# A table of films with (001) faces that contain boron with density of states near the Fermi level and mean nearest-neighbour distance

The density of states near the Fermi level and mean nearest-neighbour distance below are computed values. We got them with PBE in Quantum ESPRESSO 7.5, for 14 films with (001) faces that contain boron.

\begin{tabular}{lrrrr}
\hline
crystal & crystal structure & film & DOS within 0.2 eV of the Fermi level (states/eV per atom) & mean nearest-neighbour distance (Å) \\
\hline
Mn3BP2(001) & – & 9 Å, B at the surface & 0.772 & 2.163 \\
MnB(001) & – & 8 Å, Mn at the surface & 0.668 & 1.935 \\
Mn3FeB4(001) & – & 8 Å, Fe at the surface & 0.646 & 1.932 \\
Mn3CoB4(001) & – & 8 Å, Co at the surface & 0.645 & 1.918 \\
V2WB3(001) & – & 9 Å, W at the surface & 0.555 & 2.002 \\
V2NiB3(001) & – & 9 Å, Ni at the surface & 0.550 & 1.947 \\
V2B3(001) & Cmcm & 10.4 Å & 0.470 & 1.929 \\
VB(001) & Cmcm & 8.9 Å & 0.459 & 1.973 \\
TaV2B3(001) & – & 9 Å, Ta at the surface & 0.372 & 2.003 \\
NiB(001) & Cmcm & 7.5 Å & 0.371 & 1.934 \\
YB12(001) & Fm-3m & 3.7 Å & 0.367 & 1.741 \\
NbB(001) & Cmcm & 6.3 Å & 0.349 & 2.050 \\
Mg2MnB6(001) & C2/m & 12.4 Å & 0.288 & 1.911 \\
TaB(001) & rock salt & 11.5 Å & 0.234 & 2.259 \\
\hline
\end{tabular}

For the density of states near the Fermi level, the two ends are Mn3BP2(001) at 0.772 states/eV per atom and TaB(001) at 0.234 states/eV per atom. What about the density of states near the Fermi level and the mean nearest-neighbour distance? In this table I don't see a clear link between them. There are 5 crystals here that contain manganese. On average their density of states near the Fermi level is 0.604 states/eV per atom, against 0.414 states/eV per atom for the remaining ones.